**Calculated maximum zone-centre phonon frequency without LO shift, minimum direct gap and lattice parameter c of crystals of space group R3c**

Calculations with PBE in Quantum ESPRESSO supplied the maximum zone-centre phonon frequency without LO shift, minimum direct gap and lattice parameter c shown below for 8 crystals of space group R3c.

| crystal | max. phonon at Γ, no LO shift (cm⁻¹) | minimum direct gap (eV) | c (Å) |
|---|---|---|---|
| AlInS3 | 351 | 1.5 | 17.02 |
| LuAlO3 | 716 | 5.2 | 13.02 |
| ScGaO3 | 626 | 3.7 | 13.94 |
| ScAlO3 | 678 | 4.8 | 13.35 |
| LiNbS3 | 438 | 1.0 | 17.02 |
| AlInO3 | 658 | 2.3 | 13.50 |
| ScInO3 | 608 | 2.7 | 14.61 |
| AlGaO3 | 685 | 3.7 | 13.35 |

The lattice parameter c and the maximum zone-centre phonon frequency without LO shift broadly move in opposite directions: where the former is larger, the latter is usually lower. For ScAlO3 678 cm⁻¹, ScGaO3 626 cm⁻¹, ScInO3 608 cm⁻¹, where one element moves down its group, the maximum zone-centre phonon frequency without LO shift diminishes throughout.